Calculated with PET-OMAD-S in UPET, the linear thermal expansion coefficient at 300 K and elastic constant C33 of 9 crystals of space group I4_1md are set out below.

| crystal | linear thermal expansion at 300 K (×10⁻⁶/K) | C33 (GPa) |
|---|---|---|
| NbN | 5.4 | 535 |
| WP | 5.4 | 311 |
| TaN | 5.7 | 579 |
| TaP | 5.9 | 272 |
| MoAs | 6.7 | 236 |
| NbP | 6.8 | 237 |
| NbAs | 7.6 | 195 |
| LaAlSi | 11.8 | 150 |
| LaAlGe | 16.5 | 139 |

The elastic constants C33 and linear thermal expansion coefficients at 300 K broadly run in opposite directions: crystals with a higher elastic constant C33 mostly show a smaller linear thermal expansion coefficient at 300 K. Compare TaN with WP: the elastic constant C33 is 579 GPa for TaN and 311 GPa for WP, so higher for TaN, whereas the linear thermal expansion coefficient at 300 K of TaN, 5.7 ×10⁻⁶/K, is larger than that of WP, 5.4 ×10⁻⁶/K. The highest elastic constant C33 in the table belongs to TaN, at 579 GPa, and the lowest to LaAlGe, at 139 GPa. The series NbN 535 GPa, NbP 237 GPa, NbAs 195 GPa, in which one element moves down its group, shows an elastic constant C33 that falls at every step.